Results for sheets that contain hafnium: electron affinity, band gap and ionisation energy

This table gathers calculated values of the electron affinity, band gap and ionisation energy for 10 sheets that contain hafnium. All of them come from PBE0@PBE calculations run in GPAW 26.7.0. The geometries entering the workflow had already been relaxed using r2SCAN+D3(BJ), not the method of the property calculations.

```
crystal             form  electron affinity (eV)  band gap (eV)  ionisation energy (eV)
HfS2            2 layers                     4.4            2.8                    7.26
Zr2Hf3SeS9  single layer                     4.4            2.7                    7.11
Hf2SeS3         2 layers                     4.4            2.4                    6.88
HfS3            3 layers                     4.1            2.7                    6.82
HfSeS       single layer                     4.3            2.3                    6.67
Hf2Se3S     single layer                     4.3            2.1                    6.49
Hf3Se5S     single layer                     4.2            2.2                    6.47
ZrHf4Se10   single layer                     4.3            2.1                    6.37
HfSe2           2 layers                     4.3            2.0                    6.36
ZrHf3Se8        2 layers                     4.4            2.0                    6.35
```

If the crystals that contain sulfur are taken separately, their 7 values of band gap average 2.5 eV, whereas the others average 2.0 eV. Across the table, crystals with a larger band gap mostly have a higher ionisation energy as well, although the link is not strict. One exception is HfS3 compared with Hf2SeS3. Although the band gap of HfS3 is larger, at 2.7 eV against 2.4 eV, its ionisation energy of 6.82 eV is lower than the 6.88 eV of Hf2SeS3.